# Computed surface energy and mean nearest-neighbour distance of films that contain bromine

Listed below are 12 films that contain bromine together with their surface energy and mean nearest-neighbour distance. These quantities were computed with PET-OMat-S, and the calculations were run in UPET 0.3.1.

```json
[
  {"crystal": "CsKBr2(11-20)", "crystal structure": "R-3m", "film": "9.9 Å", "surface energy (J/m²)": 0.16, "mean nearest-neighbour distance (Å)": 3.33},
  {"crystal": "Ti2SnBrN3(110)", "crystal structure": "P4/mmm", "film": "6.5 Å", "surface energy (J/m²)": 0.05, "mean nearest-neighbour distance (Å)": 2.18},
  {"crystal": "WSBr(001)", "crystal structure": "F-43m", "film": "5.0 Å", "surface energy (J/m²)": 0.19, "mean nearest-neighbour distance (Å)": 2.50},
  {"crystal": "NaAgBrCl(11-20)", "crystal structure": "R3m", "film": "8.3 Å", "surface energy (J/m²)": 0.18, "mean nearest-neighbour distance (Å)": 2.68},
  {"crystal": "RbKIBr(110)", "crystal structure": "P4/mmm", "film": "3.5 Å", "surface energy (J/m²)": 0.11, "mean nearest-neighbour distance (Å)": 3.54},
  {"crystal": "K2BrCl(110)", "crystal structure": "P4/mmm", "film": "13.1 Å", "surface energy (J/m²)": 0.10, "mean nearest-neighbour distance (Å)": 3.22},
  {"crystal": "K3I2Br(10-10)", "crystal structure": "P-3m1", "film": "8.6 Å", "surface energy (J/m²)": 0.20, "mean nearest-neighbour distance (Å)": 3.31},
  {"crystal": "SrBr2(100)", "crystal structure": "Pnma", "film": "5.8 Å", "surface energy (J/m²)": 0.08, "mean nearest-neighbour distance (Å)": 3.08},
  {"crystal": "KBr(001)", "crystal structure": "rock salt", "film": "16.8 Å", "surface energy (J/m²)": 0.10, "mean nearest-neighbour distance (Å)": 3.34},
  {"crystal": "LiBr(001)", "crystal structure": "rock salt", "film": "8.1 Å", "surface energy (J/m²)": 0.10, "mean nearest-neighbour distance (Å)": 2.68},
  {"crystal": "Ca2SbBr(11-20)", "crystal structure": "P-6m2", "film": "7.9 Å", "surface energy (J/m²)": 0.27, "mean nearest-neighbour distance (Å)": 3.01},
  {"crystal": "CsPbBr3(100)", "crystal structure": "I4/mcm", "film": "4.2 Å", "surface energy (J/m²)": 0.16, "mean nearest-neighbour distance (Å)": 3.09}
]
```

Among the crystals in the table, Ca2SbBr(11-20) has the highest surface energy, at 0.27 J/m², and Ti2SnBrN3(110) has the lowest surface energy, at 0.05 J/m². In the present set, the surface energy offers no clear indication of the mean nearest-neighbour distance.